Below are mean nearest-neighbour distance, maximum zone-centre phonon frequency without LO shift and formation energy for 11 crystals of space group P4/mmm. Every value comes from PBE calculations done in the unnamed plane-wave code.

| crystal | mean nearest-neighbour distance (Å) | max. phonon at Γ, no LO shift (cm⁻¹) | formation energy (eV/atom) |
|---|---|---|---|
| ZnCdPt2 | 2.725 | 200.08 | -0.446 |
| LiHf2BiO6 | 2.212 | 772.84 | -2.466 |
| LiTi2BiO6 | 2.087 | 758.86 | -2.328 |
| LiZr2BiO6 | 2.223 | 749.62 | -2.415 |
| Ca2GaSbO6 | 2.082 | 771.08 | -2.075 |
| Al2CoPt | 2.546 | 400.62 | -0.759 |
| TaInPb2O6 | 2.173 | 732.61 | -1.763 |
| ZnHgS2 | 2.656 | 279.39 | -0.170 |
| Li6BiAs | 2.756 | 398.66 | -0.602 |
| BaSrNb2O6 | 2.212 | 633.38 | -2.836 |
| LaTi2CuO6 | 2.090 | 746.02 | -2.627 |

At the top of the range sits ZnHgS2, with a formation energy of -0.170 eV/atom. BaSrNb2O6 is at the bottom with -2.836 eV/atom. There is a general tendency for a higher maximum zone-centre phonon frequency without LO shift to come with a lower formation energy. An exception is Ca2GaSbO6 against BaSrNb2O6. Its maximum zone-centre phonon frequency without LO shift is higher (771.08 cm⁻¹ against 633.38 cm⁻¹), yet its formation energy is higher (-2.075 eV/atom against -2.836 eV/atom). As the varied element moves down its group (LiTi2BiO6 -2.328 eV/atom, LiZr2BiO6 -2.415 eV/atom, LiHf2BiO6 -2.466 eV/atom), the formation energy drops at each step.